The table below lists the change in volume per atom, distance to the site's neighbours and density of states near the Fermi level of 7 point defects in crystals that contain copper, all calculated with r2SCAN in VASP.

| crystal | crystal structure | defect | change in volume (%) | mean distance to neighbours (Å) | DOS within 0.4 eV of the Fermi level (states/eV per atom) |
|---|---|---|---|---|---|
| Al4Cu | I4/mmm | 25% Ge | 3.585 | 2.81 | 0.37 |
| Al2Cu | I4/mcm | Ag-doped, cell of 24 atoms | 2.564 | 2.62 | 0.33 |
| CuAg2Sn | Pmm2 | 25% Au | 2.220 | 2.95 | 0.25 |
| Al5Cu | P-3m1 | Au-doped, cell of 24 atoms | 1.641 | 2.74 | 0.38 |
| Na2TiCuS4 | P-6m2 | 6.25% Cl | 0.639 | 2.41 | 0.46 |
| Ba2YCu3O7 | Pmmm | 14.3% N | 0.345 | 1.92 | 0.47 |
| Mg6CuSb | Amm2 | 16.7% Cd | -2.509 | 3.09 | 0.29 |

In most cases, a crystal with a higher density of states near the Fermi level has a smaller distance to the site's neighbours. Al4Cu with 25% Ge and Ag-doped Al2Cu run against this tendency: the density of states near the Fermi level of Al4Cu with 25% Ge is higher (0.37 states/eV per atom against 0.33 states/eV per atom), yet its distance to the site's neighbours is larger (2.81 Å against 2.62 Å). Ba2YCu3O7 with 14.3% N has the highest density of states near the Fermi level in the table, 0.47 states/eV per atom, and CuAg2Sn with 25% Au the lowest density of states near the Fermi level, 0.25 states/eV per atom.